Films with (110) faces: electron affinity and band gap

Let us work through a set of 17 films with (110) faces. Their electron affinity and band gap were calculated with GPAW at the HSE06@PBE level and are listed below. All crystal structures were first relaxed with PBE, and the calculations were then done on those structures.

```
crystal      crystal structure                    film  electron affinity (eV)  band gap (eV)
SnS2(110)                Fd-3m                   5.3 Å                     4.6            2.1
AlP(110)           zinc blende                   9.7 Å                     4.5            1.7
CdSe(110)          zinc blende                  13.2 Å                     4.4            1.8
CdS(110)           zinc blende                  10.5 Å                     4.3            2.4
AlAs(110)          zinc blende                  14.2 Å                     4.2            1.5
HgTe(110)                    –  7 Å, Te at the surface                     4.1            1.3
ZnSe2(110)                Pa-3                   4.5 Å                     4.0            2.0
AlSb(110)          zinc blende                  15.4 Å                     4.0            1.2
ZnSe(110)          zinc blende                  10.1 Å                     3.7            2.7
LiGaS2(110)              I-42d                  10.0 Å                     3.3            3.8
Si(110)                diamond         7.7 Å, H-capped                     3.3            1.9
AlN(110)           zinc blende                  10.9 Å                     2.7            3.8
LiPN2(110)               I-42d                   6.4 Å                     2.4            4.5
HfO2(110)             I4_1/amd                   7.1 Å                     2.2            5.0
LiI(110)                     –  11 Å, I at the surface                     1.9            4.5
CsI(110)             rock salt                   8.3 Å                     1.5            4.1
BaO(110)             rock salt                   9.9 Å                     1.1            2.6
```

Here the two properties run against each other: where the electron affinity is larger, the band gap is usually smaller. Compare SnS2(110) and AlSb(110). SnS2(110) has the larger electron affinity, 4.6 eV against 4.0 eV. But its band gap, 2.1 eV, is larger than the 1.2 eV of AlSb(110). LiPN2(110) and BaO(110) also go against the tendency. The electron affinity of LiPN2(110) is larger (2.4 eV versus 1.1 eV), and still the band gap of LiPN2(110), at 4.5 eV, is larger than that of BaO(110), at 2.6 eV. The 3 crystals that contain lithium have a mean band gap of 4.3 eV. For the others, the mean is 2.4 eV.